# Point defects in crystals that contain tantalum: change in volume per atom, distance to the site's neighbours and maximum gap near the Fermi level

We ran PBEsol calculations in the unnamed code for 11 point defects in crystals that contain tantalum and report their change in volume per atom, distance to the site's neighbours and maximum gap near the Fermi level in the following table.

```
crystal    crystal structure                      defect  change in volume (%)  mean distance to neighbours (Å)  max. gap near the Fermi level (eV)
Ba2LaTaO6                R-3                     16.7% F                 2.117                            2.229                                 3.8
ScTaO4                  P2/c  Re-doped, cell of 24 atoms                -0.274                            1.968                                 2.2
YTaO4                   P2/c                    12.5% Se                17.394                            2.487                                 2.9
TaNbO5                  P2/m  Zr-doped, cell of 28 atoms                 1.384                            2.077                                 2.1
LuYTa2O8                  C2                     6.25% N                 0.602                            1.984                                 3.0
Ta3N5                   Cmcm                    16.7% Sn                 2.360                            2.174                                 1.4
Ta2O5                   Cmmm                    8.33% Sn                 0.796                            2.047                                 2.4
Ta3VO10                 Amm2  Hf-doped, cell of 42 atoms                 2.340                            2.007                                 1.8
Ba4Ta2O9              P6_3/m  Mo-doped, cell of 30 atoms                -0.846                            1.863                                 2.8
LiTaO3                   R3c                      25% Ga                -0.768                            1.972                                 3.8
K3TaO8                 I-42m  Rb-doped, cell of 24 atoms                 1.685                            2.753                                 3.3
```

As a rule, the distance to the site's neighbours tends to be larger where the change in volume per atom is larger. Against the tendency, the distance to the site's neighbours of Ta3N5 with 16.7% Sn is smaller than that of Rb-doped K3TaO8 (2.174 Å against 2.753 Å), even though Ta3N5 with 16.7% Sn has the larger change in volume per atom (2.360 % against 1.685 %). The change in volume per atom ranges from -0.846 % for Mo-doped Ba4Ta2O9 to 17.394 % for YTaO4 with 12.5% Se.